This memo covers 15 point defects in crystals that contain titanium. For each one the table gives the density of states near the Fermi level and substitution energy, calculated with PBEsol in VASP.

| crystal | crystal structure | defect | DOS within 0.4 eV of the Fermi level (states/eV per atom) | substitution energy (eV) |
|---|---|---|---|---|
| TiTaC2 | R-3m | Zr-doped, cell of 32 atoms | 0.274 | -0.41 |
| TiTaAl2 | Cmmm | Hf-doped, cell of 36 atoms | 0.640 | -0.14 |
| ZrTiN2 | R-3m | Hf-doped, cell of 28 atoms | 0.392 | -0.13 |
| TiNiSi2 | Pmmm | Co-doped, cell of 32 atoms | 0.528 | 0.11 |
| ZrTi3Si8 | Amm2 | Ge-doped, cell of 36 atoms | 0.289 | 0.26 |
| TiMoN2 | C2/m | W-doped, cell of 32 atoms | 0.355 | 0.33 |
| HfTiB4 | P6/mmm | Nb-doped, cell of 24 atoms | 0.157 | 0.78 |
| TiMo3N4 | P-6m2 | Mn-doped, cell of 32 atoms | 0.451 | 0.82 |
| HfTi2WO8 | Pm | Ta-doped, cell of 48 atoms | 0.146 | 0.99 |
| TiRu3O8 | Cmmm | N-doped, cell of 24 atoms | 0.567 | 1.80 |
| HfTi5N6 | C2/m | C-doped, cell of 24 atoms | 0.387 | 1.90 |
| Ti8CN3 | P-4m2 | S-doped, cell of 24 atoms | 0.540 | 2.39 |
| Ti2CN | P4/mmm | Se-doped, cell of 32 atoms | 0.349 | 2.82 |
| Zr2HfTi2NbN6 | Amm2 | Sn-doped, cell of 24 atoms | 0.398 | 6.33 |
| Ti3NbCN3 | R3m | Bi-doped, cell of 32 atoms | 0.393 | 8.82 |

Of all entries, Hf-doped TiTaAl2 shows the highest density of states near the Fermi level (0.640 states/eV per atom), while Ta-doped HfTi2WO8 shows the lowest density of states near the Fermi level (0.146 states/eV per atom). Substitution energy and density of states near the Fermi level do not appear to be related in any obvious way here. Crystals that contain hafnium (4 of them) average 0.272 states/eV per atom in density of states near the Fermi level, while the remaining ones average 0.434 states/eV per atom. All defects here are neutral. Their energies refer to atoms exchanged with the pure elements.